The following table summarizes the band gap, surface energy, mean nearest-neighbour distance and electron affinity of 9 films with (100) faces, as calculated with Quantum ESPRESSO at the PBE level.

| crystal | crystal structure | film | band gap (eV) | surface energy (J/m²) | mean nearest-neighbour distance (Å) | electron affinity (eV) |
|---|---|---|---|---|---|---|
| MgSiN2(100) | Pna2_1 | 10.6 Å | 2.16 | 1.85 | 1.790 | 2.62 |
| SiO2(100) | C222_1 | 13.1 Å | 1.64 | 1.74 | 1.593 | 4.86 |
| HfSnO4(100) | P-42_1m | 7.3 Å | 2.28 | 1.18 | 2.020 | 5.46 |
| Al2PN(100) | P-4m2 | 5.3 Å | 0.23 | 1.15 | 2.034 | 4.41 |
| LaAl2BiO6(100) | I-42m | 8.1 Å | 2.37 | 1.08 | 1.979 | 3.58 |
| LiP5(100) | Pna2_1 | 15.7 Å | 0.75 | 0.64 | 2.269 | 3.80 |
| TiGeO4(100) | P-42_1m | 9.1 Å | 2.10 | 0.61 | 1.857 | 5.76 |
| TiO2(100) | rutile | 9.3 Å | 2.44 | 0.58 | 1.853 | 5.23 |
| CsPbBr3(100) | I4/mcm | 12.5 Å | 2.33 | 0.11 | 3.095 | 3.61 |

No consistent trend linking the electron affinity to the surface energy can be identified from the values listed. The mean electron affinity amounts to 4.98 eV for the 5 crystals that contain oxygen and to 3.61 eV for the others. Of all entries, TiGeO4(100) shows the largest electron affinity (5.76 eV) and MgSiN2(100) the smallest (2.62 eV).